**Data on crystals of two elements: volume per atom, minimum optical phonon frequency and maximum zone-centre phonon frequency without LO shift**

Listed here are 8 crystals of two elements with their volume per atom, minimum optical phonon frequency and maximum zone-centre phonon frequency without LO shift. All values were calculated with PW91 in GPAW 26.7.0.

| crystal | structure | volume per atom (Å³) | min. optical phonon at Γ (cm⁻¹) | max. phonon at Γ, no LO shift (cm⁻¹) |
|---|---|---|---|---|
| NbBi | I4_1md | 23.24 | 83 | 199 |
| HgF2 | fluorite | 14.90 | 175 | 231 |
| VF2 | rutile | 12.73 | 15 | 454 |
| CoF2 | rutile | 11.95 | 104 | 465 |
| Si2Ge | Imm2 | 21.49 | 102 | 469 |
| HfO2 | P4_2/nmc | 11.29 | 28 | 654 |
| SnO2 | P4_2/nmc | 11.78 | −51 | 687 |
| HfB2 | P6/mmm | 9.97 | 434 | 794 |

The volume per atom and the minimum optical phonon frequency show no clear relation in this table. For minimum optical phonon frequency, the extremes are HfB2 with 434 cm⁻¹ and SnO2 with −51 cm⁻¹.

Negative entries in this table stand for imaginary frequencies. A structure with such a mode is not stable in the form shown.